### Crystals that contain lead and their calculated volume per atom and density

The following table reports calculated values of the volume per atom and density for 16 crystals that contain lead, obtained at the PBEsol level in GPAW. The mean atomic mass requires no calculation, since it is fixed by the formula of each crystal.

| crystal | volume per atom (Å³) | density (g/cm³) | mean atomic mass (u) |
|---|---|---|---|
| CdPbP2 (P-4m2) | 26.4 | 6.01 | 95 |
| Ca2FePbO6 (I4/m) | 12.1 | 6.05 | 44 |
| SiPb3 (P-6m2) | 27.5 | 9.81 | 162 |
| SnPb3Te2Se2 (C2/m) | 30.1 | 7.96 | 144 |
| Pb4Se3S (Pmm2) | 27.7 | 8.24 | 137 |
| CaSn2PbO6 (Pmm2) | 13.4 | 7.19 | 58 |
| TiPbSO2 (P4mm) | 16.4 | 6.46 | 64 |
| ZnPbS2 (Cm) | 24.2 | 5.79 | 84 |
| Si3Ge5SnPb (P1) | 24.3 | 5.28 | 77 |
| PbSnS2 (P4/nmm) | 24.5 | 6.60 | 98 |
| CdAuPb8 (C222) | 28.7 | 11.37 | 197 |
| Sn3PbF12 (P4/mmm) | 21.2 | 3.87 | 49 |
| ZrTiPb2Se6 (Cm) | 27.4 | 6.23 | 103 |
| Sr2SnPbO6 (P4/mmm) | 14.2 | 6.99 | 60 |
| Ge4SnPb (C2) | 23.5 | 7.26 | 103 |
| Ag2Pb2TeC (P-6m2) | 23.1 | 9.22 | 128 |

The data suggest that the mean atomic mass is generally higher in crystals whose volume per atom is larger. A counterexample is provided by CdPbP2, whose volume per atom is larger than that of Ag2Pb2TeC (26.4 Å³ against 23.1 Å³) while its mean atomic mass is lower (95 u against 128 u).

A further exception is found in Si3Ge5SnPb and Ge4SnPb: Si3Ge5SnPb has the larger volume per atom (24.3 Å³ against 23.5 Å³), yet its mean atomic mass of 77 u is lower than the 103 u of Ge4SnPb. For the 4 crystals that contain oxygen, the mean volume per atom comes to 14.0 Å³, and for the remaining crystals to 25.7 Å³. Of the crystals in the table, SnPb3Te2Se2 has the largest volume per atom, at 30.1 Å³, while Ca2FePbO6 has the smallest, at 12.1 Å³.